Table of volume per atom, density and band gap for crystals of three elements

For 12 crystals of three elements, the table reports the volume per atom, density and band gap as calculated with r2SCAN+D3(BJ)-ATM in the unnamed plane-wave code. Unlike the other columns, the mean atomic mass follows directly from the formula, not from the calculations.

```
crystal   structure  volume per atom (Å³)  mean atomic mass (u)  density (g/cm³)  band gap (eV)
Zn5Se2S3        R3m                20.579                 58.10              4.7            2.1
Pt4SiGe        Cmmm                15.913                146.84             15.3            0.0
Si2GeN4        Imma                 8.740                 26.40              5.0            2.5
CaTiO3       I4/mcm                11.099                 27.19              4.1            2.8
Ga4Te3S          Cm                28.464                 86.72              5.1            0.9
Li4Cl3F       Pm-3m                14.579                 19.14              2.2            6.6
Sc3GaO6          R3                11.813                 30.06              4.2            4.9
CaCu2O3        Pmmn                11.989                 35.86              5.0            0.0
YAuO2          R-3m                16.381                 79.47              8.1            3.0
YAlO3          R-3c                10.031                 32.78              5.4            5.7
HfSiO4     I4_1/amd                10.732                 45.10              7.0            6.0
K3TaO8        I-42m                14.770                 35.52              4.0            4.0
```

The mean atomic mass and the volume per atom mostly rise together: a higher mean atomic mass usually comes with a larger volume per atom. YAlO3 runs against this trend. Its mean atomic mass is higher than that of Li4Cl3F (32.78 u against 19.14 u), yet its volume per atom is smaller (10.031 Å³ against 14.579 Å³). The volume per atom ranges from 8.740 Å³ for Si2GeN4 to 28.464 Å³ for Ga4Te3S.